# Values of density, birefringence and refractive index across crystals that contain oxygen

The table lists the density, birefringence and refractive index of 7 crystals that contain oxygen, calculated with r2SCAN in the unnamed plane-wave code.

```
crystal    structure  density (g/cm³)  birefringence, extraordinary less ordinary index  long-wavelength refractive index
AlBiO3           R3c             8.47                                             -0.06                              2.33
YAuO2           R-3m             8.00                                             -0.11                              2.26
NaZr2BiO6         R3             6.20                                             -0.10                              2.18
Ba2ScTaO6      Fm-3m             7.09                                              0.00                              2.13
ThHf2O6        P-31m             8.96                                             -0.11                              2.04
Na3VO4         I-42m             2.59                                              0.00                              1.60
SiO2           I-42d             2.23                                              0.00                              1.47
```

Crystals with a higher birefringence tend to have a lower density. Compared with YAuO2, AlBiO3 has a higher birefringence, -0.06 against -0.11, and nevertheless a higher density, 8.47 g/cm³ against 8.00 g/cm³.